Calculated surface energy, mean nearest-neighbour distance and density of states near the Fermi level for films with (100) faces

Scope: 17 films with (100) faces. Quantities: surface energy, mean nearest-neighbour distance and density of states near the Fermi level. All were calculated with LDA in the unnamed code.

```
crystal           crystal structure    film  surface energy (J/m²)  mean nearest-neighbour distance (Å)  DOS within 0.2 eV of the Fermi level (states/eV per atom)
TiVO4(100)                     Cmmm  12.8 Å                    0.7                                 1.82                                                       0.35
Co3Pd2PtO6(100)                C2/m  19.0 Å                    2.5                                 1.86                                                       0.36
Li2FeNiO4(100)                I-4m2   5.9 Å                    0.8                                 1.88                                                       0.54
ZrHfC(100)                   Pmn2_1   5.0 Å                    2.8                                 2.16                                                       0.78
Hf4CN2(100)                  I4/mmm  11.2 Å                    2.0                                 2.19                                                       0.49
Ni2SiGe(100)                   P2_1  18.2 Å                    0.8                                 2.32                                                       0.38
CoGe(100)                      C2/m  16.9 Å                    2.2                                 2.33                                                       0.65
Al6CuIrMo(100)                 I4mm   4.0 Å                    1.6                                 2.43                                                       0.60
Cu3Pt(100)                     P2/m  12.6 Å                    2.3                                 2.45                                                       0.44
ThPd2Si2(100)                I4/mmm   6.3 Å                    1.9                                 2.52                                                       0.58
WMoSi4(100)                    Cmmm   6.7 Å                    2.6                                 2.53                                                       0.62
Al3GaIn2As6(100)               C2/m   6.8 Å                    0.7                                 2.54                                                       0.28
TiTaSi2(100)                   Cmmm  10.5 Å                    2.3                                 2.54                                                       0.64
TiW(100)                       Cmmm   9.4 Å                    3.1                                 2.62                                                       1.36
TaW(100)                       Cmmm   8.0 Å                    3.8                                 2.65                                                       0.94
TiAg(100)                    P4/nmm   8.5 Å                    2.0                                 2.70                                                       0.83
HfAl3(100)                   I4/mmm   7.9 Å                    1.9                                 2.78                                                       0.51
```

The trend is positive. Crystals whose density of states near the Fermi level is higher usually show a higher surface energy. Compare Al6CuIrMo(100) and Co3Pd2PtO6(100). Density of states near the Fermi level: 0.60 states/eV per atom and 0.36 states/eV per atom. Surface energy: 1.6 J/m² and 2.5 J/m². So Al6CuIrMo(100) has the higher density of states near the Fermi level but the lower surface energy. Compare also ThPd2Si2(100) with Cu3Pt(100). The density of states near the Fermi level is higher for ThPd2Si2(100) (0.58 states/eV per atom) than for Cu3Pt(100) (0.44 states/eV per atom). The surface energy does not follow. It is lower for ThPd2Si2(100) (1.9 J/m²) than for Cu3Pt(100) (2.3 J/m²). The 3 crystals that contain tungsten have a mean density of states near the Fermi level of 0.97 states/eV per atom. The others average 0.53 states/eV per atom.